Density of states near the Fermi level and distance to the site's neighbours of point defects in crystals that contain tellurium

For this table I ran the unnamed code with PBE+D3(BJ) on 19 point defects in crystals that contain tellurium and took their density of states near the Fermi level and distance to the site's neighbours from the output.

```
crystal     crystal structure                                                              defect  DOS within 0.4 eV of the Fermi level (states/eV per atom)  mean distance to neighbours (Å)
Hf2Te2SeS                  Cm                                           P-doped, cell of 36 atoms                                                       0.19                           2.5219
Pt2TeSeS2                  Pm                                                              25% As                                                       0.22                           2.5110
PtTeSe                   P3m1                                                             16.7% P                                                       0.29                           2.4524
Pt2TeSe2S                  Pm                                           N-doped, cell of 24 atoms                                                       0.30                           2.1831
W3MoTe8                    Pm                                           I-doped, cell of 24 atoms                                                       0.30                           2.8477
WTe2                   Pmn2_1                                           I-doped, cell of 24 atoms                                                       0.31                           2.7403
WMoTe2Se2                  Pm                                                            12.5% Sb                                                       0.32                           2.7621
W2Te3Se                    Pm                                                            12.5% Nb                                                       0.33                           2.8129
HfTe2               CdI2 type  Bi-doped, −2% biaxial strain in the (0001) plane, cell of 27 atoms                                                       0.35                           2.9894
Cu2TeSe                  Pmm2                                          In-doped, cell of 32 atoms                                                       0.38                           2.8367
WMoTe4                 P2_1/m                                                             12.5% P                                                       0.39                           2.4810
NbWTeSe3                 P3m1                                           V-doped, cell of 24 atoms                                                       0.39                           2.6133
Zr2TeS3                  P3m1                     8.33% P, +3% biaxial strain in the (0001) plane                                                       0.39                           2.4756
VMoTeS3                  P3m1                                          Cr-doped, cell of 24 atoms                                                       0.42                           2.2998
Pd2Te2SeS                P3m1                                           I-doped, cell of 36 atoms                                                       0.48                           2.7257
VPtTe2Se2                  Pm                                           N-doped, cell of 24 atoms                                                       0.49                           2.0830
Cu2TeS                   P4mm                                                              25% Sb                                                       0.51                           2.6362
Sc2TeSe                  P3m1                                           S-doped, cell of 36 atoms                                                       0.56                           2.6173
Ni11Ge2Te4               P4mm                                                               25% S                                                       0.65                           2.2013
```

I can't find any clear relation between distance to the site's neighbours and density of states near the Fermi level in this table.